The values in the table are computed ones: the substitution energy and density of states near the Fermi level of 16 sodium-doped crystals, from r2SCAN runs in VASP.

| crystal | crystal structure | defect | substitution energy (eV) | DOS within 0.4 eV of the Fermi level (states/eV per atom) |
|---|---|---|---|---|
| WSi2 | I4/mmm | Na-doped, cell of 48 atoms | 4.3 | 0.124 |
| CaSi2 | R-3m | Na-doped, cell of 24 atoms | 1.2 | 0.125 |
| HfTi3C3N | R3m | Na-doped, cell of 32 atoms | 5.0 | 0.160 |
| Sr6TaO8 | Fm-3m | Na-doped, cell of 30 atoms | 0.1 | 0.210 |
| HfC | rock salt | Na-doped, cell of 32 atoms | 7.3 | 0.244 |
| Au5Sn | R32 | Na-doped, cell of 24 atoms | -0.9 | 0.263 |
| HfMoN2 | P-6m2 | Na-doped, cell of 36 atoms | 2.1 | 0.279 |
| TaNbVN3 | P3m1 | Na-doped, cell of 24 atoms | 4.2 | 0.322 |
| Zr2HfTiSi4 | Pm | Na-doped, cell of 32 atoms | 3.3 | 0.363 |
| TiN | rock salt | Na-doped, cell of 54 atoms | 2.8 | 0.381 |
| CoSi2 | fluorite | Na-doped, cell of 24 atoms | 3.3 | 0.398 |
| W | bcc | Na-doped, cell of 32 atoms | 3.8 | 0.401 |
| RuO2 | P4_2/mnm | Na-doped, cell of 24 atoms | 0.1 | 0.535 |
| CaRuO3 | P6_322 | Na-doped, cell of 30 atoms | 3.5 | 0.558 |
| NbW2 | cubic Laves | Na-doped, cell of 24 atoms | 2.6 | 0.634 |
| Ta | bcc | Na-doped, cell of 32 atoms | 3.6 | 1.235 |

In this table the density of states near the Fermi level and the substitution energy show no clear relation to each other. For the 3 crystals that contain oxygen, the substitution energy averages 1.2 eV, compared with 3.3 eV for all the others. Na-doped HfC has the highest substitution energy in the table, at 7.3 eV, and Na-doped Au5Sn has the lowest substitution energy, at -0.9 eV. The defects are neutral, and their energies refer to atoms exchanged with the pure elements.